Transverse speed of sound, shear modulus, elastic constant C44 and formation energy for a set of crystals of space group P3m1

The table lists transverse speed of sound, shear modulus, elastic constant C44 and formation energy for 12 crystals of space group P3m1, calculated with LDA in CP2K.

| crystal | transverse speed of sound (km/s) | shear modulus (GPa) | C44 (GPa) | formation energy (eV/atom) |
|---|---|---|---|---|
| Al3SbAs2 | 3.091 | 38.4 | 33.7 | -0.36 |
| Al3BiSbAs | 2.534 | 32.0 | 28.5 | -0.18 |
| Al2GaIn3P6 | 3.172 | 40.7 | 35.6 | -0.36 |
| B3SbAsP | 4.872 | 122.2 | 110.7 | 0.06 |
| AlIn2Sb2As | 2.215 | 26.2 | 23.3 | -0.17 |
| Al2SbAs | 2.928 | 35.3 | 28.4 | -0.31 |
| GaInP2 | 3.008 | 41.6 | 34.3 | -0.28 |
| Si3Ge2Sn | 3.523 | 53.6 | 47.9 | 0.09 |
| Al2GaBiAs2 | 2.545 | 34.7 | 30.6 | -0.22 |
| Ga2InP3 | 3.205 | 46.1 | 40.7 | -0.32 |
| AlInP2 | 3.224 | 39.4 | 32.0 | -0.40 |
| AlIn2As3 | 2.489 | 32.0 | 28.1 | -0.28 |

- In this table, a higher elastic constant C44 usually comes with a higher shear modulus.
- The tendency fails for Al3SbAs2 compared with AlInP2. Its elastic constant C44 is higher (33.7 GPa against 32.0 GPa), but its shear modulus is lower (38.4 GPa against 39.4 GPa).
- The 8 crystals that contain aluminium have a mean elastic constant C44 of 30.0 GPa, the others one of 58.4 GPa.
- The elastic constant C44 is highest for B3SbAsP (110.7 GPa) and lowest for AlIn2Sb2As (23.3 GPa).